Calculated values of minimum direct gaps for crystals that contain germanium

For 10 crystals that contain germanium, the minimum direct gaps were calculated with optB86b-vdW using VASP 6.6.1. The results are given in the table below. Structural relaxation had been carried out beforehand with PBEsol, and those structures were used without change. The values of mean atomic mass were taken from the formulas and were not part of the computed results.

| crystal | structure | minimum direct gap (eV) | mean atomic mass (u) |
|---|---|---|---|
| Mg2GeO4 | P-3m1 | 3.5 | 26.46 |
| Si5Ge3 | P-43m | 0.5 | 44.79 |
| SiGe | zinc blende | 1.7 | 50.36 |
| K3LiGe4 | Pnma | 1.2 | 51.84 |
| Ba2GeSnO6 | P4/mmm | 0.6 | 56.20 |
| Si2Ge2Sn | Cm | 0.5 | 64.03 |
| Si2Ge3Sn | I-4m2 | 0.2 | 65.46 |
| SiGe7 | C2/m | 0.2 | 67.06 |
| Ge2TeS | Cm | 0.5 | 76.23 |
| Ge2SnTe2Se | Cm | 0.3 | 99.69 |

On the whole, the minimum direct gap and the mean atomic mass moved in opposite directions: crystals whose minimum direct gap was larger mostly had a lower mean atomic mass. An exception was K3LiGe4, whose minimum direct gap of 1.2 eV exceeded the 0.5 eV of Si5Ge3, while its mean atomic mass of 51.84 u was higher than the 44.79 u of Si5Ge3.